# Table of volumes per atom: crystals that contain dysprosium

Listed here are the volumes per atom of 8 crystals that contain dysprosium, as obtained from PBE calculations run in VASP. Mind that the mean atomic mass is not calculated here. It is fixed by the chemical formula. Keep in mind that PBE tends to give slightly larger volumes than measured. The densities are therefore slightly too low.

```
crystal     structure  volume per atom (Å³)  mean atomic mass (u)
DyFe4B4        P4_2/n                 10.21                  47.7
DyFe3B           Imma                 14.24                  68.2
Dy5Co2B6         R-3m                 15.03                  76.6
DyNi2As4         Fddd                 19.41                  82.8
DyInNi3Cu2       R-3m                 14.87                  82.9
DyTl3Ni12      P4/mmm                 13.68                  92.5
Dy2NiAs2     P6_3/mmc                 20.73                 106.7
DyLuPt2Bi2      P-4m2                 25.35                 190.9
```

On the whole, a higher mean atomic mass goes together with a larger volume per atom in this table. One exception is DyTl3Ni12. Its mean atomic mass is higher than that of Dy5Co2B6 (92.5 u against 76.6 u), and still its volume per atom, at 13.68 Å³, is smaller than that of Dy5Co2B6, at 15.03 Å³.